# Computed elastic constant C33, density and Young's modulus for crystals of space group I-4

The values in the table below are the elastic constant C33, density and Young's modulus of 11 crystals of space group I-4, calculated with PET-MAD-S 1.6 using UPET 0.3.1. The mean atomic mass follows from the formula of each crystal and is not one of the calculated results.

```
crystal     mean atomic mass (u)  C33 (GPa)  density (g/cm³)  Young's modulus (GPa)
Si4GeC5                       25     352.48             3.82                    399
ZrHfGe2O8                     45     328.03             7.23                    261
Mg2SiSnN4                     31     203.65             4.27                    217
BPO4                          18     166.68             2.77                    139
BaCaW2O8                      56     104.05             6.25                     79
Mg2GeSnP4                     45      78.70             3.19                     76
CuAgHgGeS4                    72      73.27             5.54                     54
Al2HgTe4                     109      45.82             5.51                     44
MgAg2GeSe4                    79      55.32             5.06                     36
MgAg2GeTe4                   103      50.15             5.35                     36
ZnCdCl4                       53      14.93             3.11                      8
```

Si4GeC5 comes out with the highest elastic constant C33 in the table (352.48 GPa), and ZnCdCl4 with the lowest elastic constant C33 (14.93 GPa). The elastic constant C33 follows the Young's modulus fairly well, in the sense that crystals whose Young's modulus is higher mostly have a higher elastic constant C33 too. An example that does not follow the pattern is Al2HgTe4, whose Young's modulus of 44 GPa exceeds the 36 GPa of MgAg2GeSe4, while the elastic constant C33 of Al2HgTe4 (45.82 GPa) is lower than that of MgAg2GeSe4 (55.32 GPa). Averaged over the 3 crystals that contain silver, the elastic constant C33 is 59.58 GPa, compared with 161.79 GPa for the rest.